Calculated density, lattice parameter b and lattice parameter c of crystals of space group F222

For 6 crystals of space group F222 we collect here the density, lattice parameter b and lattice parameter c, obtained from calculations with AM05 in SIESTA 5.4.2. It should be kept in mind that the mean atomic mass follows from the formula alone and is not a computed result.

| crystal | density (g/cm³) | b (Å) | mean atomic mass (u) | c (Å) |
|---|---|---|---|---|
| Cd2AuPtPb2 | 12.8 | 9.714 | 171.88 | 9.9655 |
| Cd2AgAuPb2 | 11.3 | 9.866 | 157.34 | 10.1249 |
| Cd2NiAuPb2 | 11.7 | 9.713 | 149.15 | 9.7677 |
| TiTaSi2Ge2 | 8.0 | 8.377 | 71.71 | 8.7322 |
| TiNbSi2Ge2 | 6.4 | 8.393 | 57.03 | 8.7403 |
| TiVSi2Ge2 | 5.9 | 8.215 | 50.04 | 8.5603 |

In this set, no crystal exceeds Cd2AuPtPb2 in density (12.8 g/cm³), and none falls below TiVSi2Ge2 (5.9 g/cm³). The mean atomic mass and the density broadly go together: where the mean atomic mass is higher, the density is usually higher as well. The tendency breaks down for Cd2AgAuPb2 and Cd2NiAuPb2: Cd2AgAuPb2 has the higher mean atomic mass of the two (157.34 u against 149.15 u), yet its density (11.3 g/cm³) is lower than that of Cd2NiAuPb2 (11.7 g/cm³). Although the atoms of Cd2AgAuPb2 are heavier, it is the less dense of the two. The reason is that they take up more room: 23.161 Å³ per atom, against 21.203 Å³ for Cd2NiAuPb2. The 3 crystals that contain lead have a mean density of 11.9 g/cm³, the others one of 6.8 g/cm³. In the series TiVSi2Ge2 5.9 g/cm³, TiNbSi2Ge2 6.4 g/cm³, TiTaSi2Ge2 8.0 g/cm³, only one element changes, moving down a group of the periodic table, and the density rises at every step.